**Calculated transverse speed of sound, maximum zone-centre phonon frequency without LO shift and Poisson's ratio for a set of crystals that contain barium**

Here we give the transverse speed of sound, maximum zone-centre phonon frequency without LO shift and Poisson's ratio for 8 crystals that contain barium. These are calculated values, obtained with MACE-MPA-0 in MACE 0.3.16.

```json
[
  {"crystal": "Ba2MgAs2", "structure": "Cmc2_1", "transverse speed of sound (km/s)": 2.021, "max. phonon at Γ, no LO shift (cm⁻¹)": 226, "Poisson's ratio": 0.2661},
  {"crystal": "Ba2TlRuO6", "structure": "Fm-3m", "transverse speed of sound (km/s)": 2.528, "max. phonon at Γ, no LO shift (cm⁻¹)": 627, "Poisson's ratio": 0.3118},
  {"crystal": "Ba3Hf2SnO9", "structure": "P4/mmm", "transverse speed of sound (km/s)": 3.445, "max. phonon at Γ, no LO shift (cm⁻¹)": 706, "Poisson's ratio": 0.2455},
  {"crystal": "BaHf2PbO6", "structure": "Pmm2", "transverse speed of sound (km/s)": 2.969, "max. phonon at Γ, no LO shift (cm⁻¹)": 710, "Poisson's ratio": 0.2793},
  {"crystal": "BaSrZrGeO6", "structure": "F-43m", "transverse speed of sound (km/s)": 3.916, "max. phonon at Γ, no LO shift (cm⁻¹)": 719, "Poisson's ratio": 0.2482},
  {"crystal": "BaSrTiSnO6", "structure": "F-43m", "transverse speed of sound (km/s)": 3.938, "max. phonon at Γ, no LO shift (cm⁻¹)": 742, "Poisson's ratio": 0.2417},
  {"crystal": "Ba2CaSn3O9", "structure": "P4/mmm", "transverse speed of sound (km/s)": 3.572, "max. phonon at Γ, no LO shift (cm⁻¹)": 750, "Poisson's ratio": 0.2567},
  {"crystal": "BaSr2Hf3O9", "structure": "P4/mmm", "transverse speed of sound (km/s)": 3.586, "max. phonon at Γ, no LO shift (cm⁻¹)": 802, "Poisson's ratio": 0.2486}
]
```

There is a general trend for the transverse speed of sound to fall as the Poisson's ratio rises, although it does not hold for every crystal. Compare BaSr2Hf3O9 and Ba3Hf2SnO9. The Poisson's ratio of BaSr2Hf3O9 (0.2486) is higher than that of Ba3Hf2SnO9 (0.2455), but the transverse speed of sound of BaSr2Hf3O9 (3.586 km/s) is higher than that of Ba3Hf2SnO9 (3.445 km/s). The highest Poisson's ratio in the table, 0.3118, is found for Ba2TlRuO6. At the other end, BaSrTiSnO6 has the lowest Poisson's ratio, 0.2417. Among the crystals that contain strontium, 3 in number, the mean Poisson's ratio is 0.2462, against 0.2719 among the others.